Computed density and volume per atom for a set of crystals of space group P6/mmm

Each of the 9 crystals of space group P6/mmm in the table has its density and volume per atom from a calculation with PET-OMat-S, run in UPET 0.3.1.

```
crystal	density (g/cm³)	volume per atom (Å³)
ScFe6Ge6	7.559	13.787
ThCo5	10.434	13.970
FeGe	7.405	14.405
BaZrIr6Si4	12.285	16.831
EuCo3Ag2	8.855	17.017
NdPt5	16.527	18.749
FePb	10.813	20.198
WS3	4.193	27.723
In2Bi	8.008	30.318
```

For these crystals, the density and the volume per atom appear unrelated. Density equals the mean atomic mass divided by the volume per atom. With mass in u and volume in Å³, multiplying by 1.6605 gives g/cm³. Of all entries, In2Bi shows the largest volume per atom and ScFe6Ge6 the smallest volume per atom.